Calculations with r2SCAN in VASP 6.6.1 were carried out for 13 oxygen-doped crystals, and the resulting change in volume per atom, distance to the site's neighbours and substitution energy are collected in the table.

| crystal | crystal structure | defect | change in volume (%) | mean distance to neighbours (Å) | substitution energy (eV) |
|---|---|---|---|---|---|
| AlBN2 | Pm | O-doped, cell of 32 atoms | 1.96 | 1.6763 | -1.1 |
| Hf2SiC | Imm2 | O-doped, cell of 32 atoms | 1.67 | 2.1470 | -3.4 |
| TaWN2 | P-6m2 | O-doped, cell of 36 atoms | 0.81 | 2.2972 | -0.3 |
| ScB2 | P6/mmm | O-doped, cell of 24 atoms | 0.80 | 2.0787 | -0.6 |
| Al4PN3 | Pm | O-doped, cell of 32 atoms | 0.51 | 1.9794 | -0.4 |
| TiTaWN3 | P3m1 | O-doped, cell of 24 atoms | 0.37 | 2.2395 | -0.1 |
| TaN | NiAs type | O-doped, cell of 36 atoms | 0.28 | 2.2527 | -0.6 |
| Sc3In2N5 | C2/m | O-doped, cell of 30 atoms | 0.00 | 2.3384 | -2.1 |
| Ti8CN3 | P-4m2 | O-doped, cell of 24 atoms | -0.15 | 2.0978 | -1.6 |
| TiC | rock salt | O-doped, cell of 32 atoms | -0.28 | 2.2053 | -4.5 |
| YSc3AlN5 | Cm | O-doped, cell of 30 atoms | -0.51 | 2.3228 | -3.0 |
| TaNb3P4 | C2 | O-doped, cell of 32 atoms | -1.76 | 2.4542 | -0.3 |
| Ca3AsCl3 | Pm-3m | O-doped, cell of 28 atoms | -2.06 | 2.3591 | 1.3 |

- The smallest distance to the site's neighbours is obtained for O-doped AlBN2 (1.6763 Å) and the largest distance to the site's neighbours for O-doped TaNb3P4 (2.4542 Å).
- Change in volume per atom and distance to the site's neighbours run roughly against each other: the crystals with a larger change in volume per atom mostly have a smaller distance to the site's neighbours.
- An exception is found for O-doped TaWN2 and O-doped Ti8CN3: O-doped TaWN2 has the larger change in volume per atom of the two (0.81 % against -0.15 %), yet its distance to the site's neighbours is larger (2.2972 Å against 2.0978 Å).
- When only the 3 crystals that contain aluminium are considered, the mean distance to the site's neighbours is 1.9928 Å. The rest average 2.2470 Å.

The defects are neutral, and their energies refer to atoms exchanged with the pure elements.